The table lists the maximum zone-centre phonon frequency without LO shift, minimum optical phonon frequency, mean nearest-neighbour distance and density of states near the Fermi level of 10 crystals that contain indium. We calculate all values with PBEsol in the unnamed code.

```
crystal,"max. phonon at Γ, no LO shift (cm⁻¹)",min. optical phonon at Γ (cm⁻¹),mean nearest-neighbour distance (Å),DOS within 0.2 eV of the Fermi level (states/eV per atom)
In2PN (P3m1),487,57.64,2.265,0.129
InAg5 (R32),168,67.46,2.888,0.272
Zn3In2 (R-3m),207,43.84,2.674,0.283
InCu3 (Cu3Au type),213,113.45,2.680,0.292
LaInGe (P6_3/mmc),217,-53.42,2.874,0.313
In2Cu3Ag (P3m1),216,41.35,2.632,0.320
InAu2SnSb (P3m1),141,49.46,2.800,0.437
ScInPdPt (F-43m),219,84.42,2.811,0.469
InNi (P6/mmm),249,73.20,2.606,0.480
InFeAsN (P3m1),642,20.43,2.083,0.484
```

Crystals with a larger mean nearest-neighbour distance tend to have a lower maximum zone-centre phonon frequency without LO shift. LaInGe does not follow this trend. Its mean nearest-neighbour distance is larger than that of Zn3In2 (2.874 Å against 2.674 Å), but its maximum zone-centre phonon frequency without LO shift is higher (217 cm⁻¹ against 207 cm⁻¹). The mean nearest-neighbour distance ranges from 2.083 Å for InFeAsN up to 2.888 Å for InAg5. In this table, a negative frequency stands for an imaginary one. An imaginary frequency shows that the structure is not stable in this form.